The density and mean nearest-neighbour distance given below for 17 crystals of space group I4/mmm that contain arsenic were obtained from PET-OMAD-S calculations performed with UPET 0.3.1. The mean atomic mass listed in the table is not a calculated quantity but follows directly from the chemical formula.

```
crystal	density (g/cm³)	mean nearest-neighbour distance (Å)	mean atomic mass (u)
Li4AsI	2.9	2.802	38.26
Na4AsBr	2.4	3.034	41.13
SrFe2As2	6.7	2.480	69.83
SrNi2As2	6.9	2.531	70.97
SrCu2As2	6.6	2.606	72.91
CaRu2As2	7.3	2.576	78.41
BaZn2As2	6.2	2.724	83.59
SrRu2As2	7.7	2.596	87.92
BaCaPd4As4	7.6	2.704	90.28
SrAg2As2	7.0	2.775	90.64
BaSr3Ag8As8	7.1	2.786	93.13
BaAg2As2	7.4	2.818	100.58
LiAu2As2	9.0	2.693	110.14
TaAs2	11.1	2.736	110.26
WAs2	10.1	2.654	111.23
W3As4	12.8	2.619	121.60
BaHg2As2	8.9	2.894	137.67
```

There is a broad tendency for the mean atomic mass to increase with the density: entries with a higher density mostly show a higher mean atomic mass. SrNi2As2 and BaZn2As2 provide a counterexample. The density of SrNi2As2 is higher (6.9 g/cm³ against 6.2 g/cm³), but the mean atomic mass of SrNi2As2 is lower (70.97 u against 83.59 u). That BaZn2As2 is less dense than SrNi2As2 in spite of its heavier atoms is explained by the room these atoms occupy: the volume per atom of BaZn2As2 is 22.27 Å³, against 17.19 Å³. With density defined as mean atomic mass over volume per atom, this is sufficient to reverse the order. The density ranges from 2.4 g/cm³ for Na4AsBr to 12.8 g/cm³ for W3As4.